# Work function and density of states near the Fermi level for single layers that contain oxygen

Given below: work function and density of states near the Fermi level of 7 single layers that contain oxygen. All values were calculated with PBEsol, using Quantum ESPRESSO 7.5.

```json
[
  {"crystal": "Pt2WO6", "work function (eV)": 7.1, "DOS within 0.2 eV of the Fermi level (states/eV per atom)": 0.8},
  {"crystal": "NiClO", "work function (eV)": 5.9, "DOS within 0.2 eV of the Fermi level (states/eV per atom)": 0.7},
  {"crystal": "NiO8F2", "work function (eV)": 7.1, "DOS within 0.2 eV of the Fermi level (states/eV per atom)": 0.6},
  {"crystal": "TaNbO4", "work function (eV)": 6.9, "DOS within 0.2 eV of the Fermi level (states/eV per atom)": 0.6},
  {"crystal": "IrMoO4", "work function (eV)": 6.5, "DOS within 0.2 eV of the Fermi level (states/eV per atom)": 0.4},
  {"crystal": "FeNiO4", "work function (eV)": 7.3, "DOS within 0.2 eV of the Fermi level (states/eV per atom)": 0.4},
  {"crystal": "V2CO2", "work function (eV)": 6.6, "DOS within 0.2 eV of the Fermi level (states/eV per atom)": 0.3}
]
```

There is no clear relation between the density of states near the Fermi level and the work function of these crystals. The work function is largest for FeNiO4 (7.3 eV) and smallest for NiClO (5.9 eV).